## Results for crystals of three elements: minimum direct gaps

For 12 crystals of three elements, the minimum direct gaps were calculated with GLLB-SC using GPAW 26.7.0, and the results are collected in the table below. These calculations start from structures that had already been relaxed with r2SCAN. The mean atomic mass column is taken from the formula rather than from the calculations.

| crystal | structure | minimum direct gap (eV) | mean atomic mass (u) |
|---|---|---|---|
| TaVO5 | P2/m | 2.10 | 45 |
| TaAlO4 | I4_1md | 5.15 | 45 |
| LiNbO3 | R3c | 6.16 | 30 |
| Mg3ZnS4 | P-43m | 5.19 | 33 |
| Ca2AuSb | Heusler | 0.86 | 100 |
| InAlN2 | Pmn2_1 | 2.18 | 42 |
| InAgS2 | P-4m2 | 1.24 | 72 |
| CsGeCl3 | cubic perovskite | 1.63 | 62 |
| HfTi3O8 | C2/m | 3.97 | 38 |
| BaZrS3 | Pnma | 1.98 | 65 |
| MgCdS2 | P3m1 | 3.63 | 50 |
| Cd3Te2Se | P3m1 | 0.83 | 112 |

There is a broad tendency for a larger minimum direct gap to go with a lower mean atomic mass. The tendency does not hold for TaAlO4 and InAlN2. The minimum direct gap is 5.15 eV for TaAlO4 and 2.18 eV for InAlN2, while the mean atomic mass is 45 u and 42 u respectively, so the mean atomic mass of TaAlO4 is higher.